Calculated density of states near the Fermi level and change in volume per atom of tin-doped crystals

The following table reports the density of states near the Fermi level and change in volume per atom of 6 tin-doped crystals. All values were computed at the r2SCAN level with the unnamed code.

```
crystal,crystal structure,defect,DOS within 0.4 eV of the Fermi level (states/eV per atom),change in volume (%)
Pt,fcc,"Sn-doped, cell of 27 atoms",1.28,0.9
PbO2,Pnma,"Sn-doped, cell of 24 atoms",0.45,-1.6
Ta2GaC,P6_3/mmc,"Sn-doped, cell of 32 atoms",0.35,1.3
Cu,fcc,"Sn-doped, cell of 27 atoms",0.30,3.3
WSi2,I4/mmm,"Sn-doped, cell of 48 atoms",0.25,2.0
NbN,NiAs type,"Sn-doped, cell of 36 atoms",0.23,1.5
```

Of all entries, Sn-doped Cu shows the largest change in volume per atom, 3.3 %, and Sn-doped PbO2 the smallest, -1.6 %. The data indicate an inverse tendency: where the density of states near the Fermi level is higher, the change in volume per atom is mostly smaller. One departure from the trend involves Sn-doped Cu and Sn-doped NbN: Sn-doped Cu has the higher density of states near the Fermi level of the two (0.30 states/eV per atom versus 0.23 states/eV per atom) but the larger change in volume per atom (3.3 % versus 1.5 %).